Data for sheets that contain tin: mean nearest-neighbour distance, electron affinity, ionisation energy and layer spacing

Listed below are the mean nearest-neighbour distance, electron affinity, ionisation energy and layer spacing of 16 sheets that contain tin. All values were obtained from calculations with PBE+D3(BJ) in VASP 6.6.1.

| crystal | form | mean nearest-neighbour distance (Å) | electron affinity (eV) | ionisation energy (eV) | layer spacing (Å) |
|---|---|---|---|---|---|
| TiSnF8 | 2 layers | 1.8898 | 6.8 | 10.552 | 4.127 |
| ZrSnS4 | 3 layers | 2.5563 | 6.4 | 6.538 | 5.789 |
| HfSnS4 | 2 layers | 2.5492 | 6.2 | 6.512 | 5.844 |
| SnO2 | 3 layers | 2.1178 | 6.1 | 8.244 | 4.613 |
| TiSn2S6 | 2 layers | 2.4986 | 5.9 | 6.386 | 5.752 |
| TiSn4S10 | 2 layers | 2.5277 | 5.8 | 6.449 | 5.771 |
| GeSnS4 | 2 layers | 2.4611 | 5.6 | 6.443 | 5.801 |
| GeSnSe4 | 3 layers | 2.6117 | 5.6 | 5.710 | 5.951 |
| GeSn2Se6 | 2 layers | 2.6221 | 5.4 | 5.794 | 6.004 |
| SnPbI6 | 2 layers | 2.9455 | 5.3 | 6.073 | 6.612 |
| SnSe2 | 3 layers | 2.7305 | 5.3 | 5.903 | 6.021 |
| Sn2SeS3 | 3 layers | 2.6074 | 5.2 | 6.400 | 5.889 |
| SnS2 | 5 layers | 2.5823 | 5.2 | 6.583 | 5.841 |
| Pt3SnS8 | 2 layers | 2.4095 | 4.9 | 5.807 | 5.066 |
| SnO | 5 layers | 2.2444 | 4.0 | 4.143 | 4.780 |
| SnPbO2 | 4 layers | 2.2797 | 3.9 | 4.711 | 5.037 |

A larger layer spacing tends to go with a larger mean nearest-neighbour distance in this table. An exception is found in GeSnS4 and TiSn4S10: GeSnS4 has the larger layer spacing of the two (5.801 Å against 5.771 Å), yet its mean nearest-neighbour distance is smaller than that of TiSn4S10 (2.4611 Å against 2.5277 Å). The smallest mean nearest-neighbour distance is obtained for TiSnF8, with 1.8898 Å, and the largest for SnPbI6, with 2.9455 Å.